Calculated band gap and ionisation energy of films with (11-20) faces

Listed here are the band gap and ionisation energy of 11 films with (11-20) faces, as obtained from SCAN calculations run in VASP 6.6.1. The crystal structures had been relaxed with PBEsol before these calculations.

| crystal | crystal structure | film | band gap (eV) | ionisation energy (eV) |
|---|---|---|---|---|
| LiInAsCl(11-20) | R3m | 6.3 Å | 1.3 | 5.250 |
| Mg2AsI(11-20) | P3m1 | 6.2 Å | 1.2 | 4.990 |
| Zn2Cd3Se2S3(11-20) | R3m | 6.1 Å | 2.2 | 6.039 |
| GaInN2(11-20) | – | 8 Å, In at the surface | 1.0 | 5.630 |
| Pb2SeS(11-20) | P3m1 | 10.1 Å | 1.7 | 4.566 |
| GeSn2Te2Se(11-20) | P3m1 | 4.3 Å | 0.9 | 4.711 |
| MgGeN2(11-20) | P3m1 | 11.2 Å | 0.9 | 4.956 |
| BeO(11-20) | wurtzite | 5.4 Å | 6.6 | 7.713 |
| AlGaIn2N4(11-20) | R3m | 6.7 Å | 1.1 | 5.557 |
| AlGa3AsP3(11-20) | R3m | 3.9 Å | 2.1 | 5.814 |
| GeTe(11-20) | R3m | 8.3 Å | 0.6 | 4.706 |

No crystal in the table exceeds the band gap of BeO(11-20), which is 6.6 eV, and none falls below that of GeTe(11-20), which is 0.6 eV. As a rule, the band gap is larger where the ionisation energy is higher, though the rule is not strict. Compare GaInN2(11-20) with Pb2SeS(11-20). The ionisation energy of GaInN2(11-20) is higher (5.630 eV against 4.566 eV), while its band gap is smaller (1.0 eV against 1.7 eV), contrary to the tendency.